# Crystals of space group P3m1 and their calculated elastic constant C11 and mean nearest-neighbour distance

Listed below are the elastic constant C11 and mean nearest-neighbour distance of 15 crystals of space group P3m1, as calculated in UPET with PET-OMat-S. The mean atomic mass requires no calculation. It is obtained from the formula of each crystal.

| crystal | mean atomic mass (u) | C11 (GPa) | mean nearest-neighbour distance (Å) |
|---|---|---|---|
| K3NaHg8 | 145.4 | 22 | 3.33 |
| Nb2CoCuSn2 | 91.0 | 219 | 2.63 |
| CoNiSn | 78.8 | 237 | 2.53 |
| MgPb2Se2S | 104.8 | 76 | 2.89 |
| SiSnP2 | 52.2 | 99 | 2.35 |
| InBP2 | 46.9 | 113 | 2.13 |
| AlInSbN | 69.4 | 87 | 2.17 |
| B3SbAsP | 43.3 | 265 | 2.06 |
| TiSi3C4 | 22.5 | 393 | 1.91 |
| AlIn2As3 | 80.2 | 96 | 2.57 |
| Ge5Pb3 | 123.1 | 66 | 2.63 |
| Cd2PCl | 72.8 | 64 | 2.57 |
| Zn3TeS2 | 64.6 | 97 | 2.40 |
| Mn2TeSe | 79.1 | 50 | 2.61 |
| Si3Sn2C5 | 38.2 | 338 | 1.96 |

The highest elastic constant C11 in the table belongs to TiSi3C4, at 393 GPa, while the lowest is that of K3NaHg8, at 22 GPa. The mean nearest-neighbour distance and the elastic constant C11 tend to move in opposite directions: crystals with a larger mean nearest-neighbour distance mostly show a lower elastic constant C11. Nb2CoCuSn2 departs from this tendency: its mean nearest-neighbour distance is larger than that of AlInSbN (2.63 Å against 2.17 Å), yet its elastic constant C11 is higher (219 GPa against 87 GPa). The 3 crystals that contain silicon have a mean elastic constant C11 of 277 GPa, against 116 GPa for the remaining crystals.